## Data: band gaps of crystals of space group R3m that contain sulfur

The following 16 crystals of space group R3m that contain sulfur are listed with their band gaps, as calculated in ABINIT 10.8.3 with PBEsol. Mean atomic mass: from the formula, not from the calculations.

| crystal | mean atomic mass (u) | band gap (eV) |
|---|---|---|
| MgSO | 24.12 | 0.00 |
| MgS | 28.18 | 3.31 |
| KNbS3 | 45.64 | 0.19 |
| MgSnCS | 46.77 | 0.00 |
| Zn3BeSeS3 | 47.54 | 1.91 |
| Zn5SeS4 | 53.41 | 1.54 |
| Zn3BeTeS3 | 53.62 | 0.43 |
| MgZn4Se2S3 | 53.99 | 1.61 |
| CdZnS2 | 60.48 | 1.25 |
| MgCdSeS | 61.94 | 1.29 |
| ZnCdSeS | 72.21 | 0.56 |
| ScCdSbS | 77.80 | 0.28 |
| ZnHgS2 | 82.52 | 0.35 |
| InCdSbS | 95.26 | 0.00 |
| CdHgSeS | 106.01 | 0.00 |
| CdPbSeS | 107.66 | 0.51 |

In this table, mean atomic mass does not follow band gap in any clear way.